For this exercise, the maximum atomic spin moment and degree of spin polarisation near the Fermi level of 9 crystals of space group I4/mmm were calculated with PBEsol, using VASP, and collected in the table below.

```
crystal   max. spin moment of an atom (μB)  degree of spin polarisation (%)
LuFe2Pb2                              2.43                             10.1
KCo2Se2                               0.79                             31.8
CoAgSn                                0.49                             44.2
LiNi8                                 0.56                             74.6
MnNi2Cu2                              2.79                             47.2
CoPb2N2                               1.69                             37.4
Co3N2                                 0.81                             57.2
EuFe2As2                              6.48                             46.4
V2SeO2                                1.78                             50.1
```

Of all entries, EuFe2As2 had the largest maximum atomic spin moment (6.48 μB) and CoAgSn the smallest maximum atomic spin moment (0.49 μB). In this table, the maximum atomic spin moment and the degree of spin polarisation near the Fermi level showed no clear relation to each other.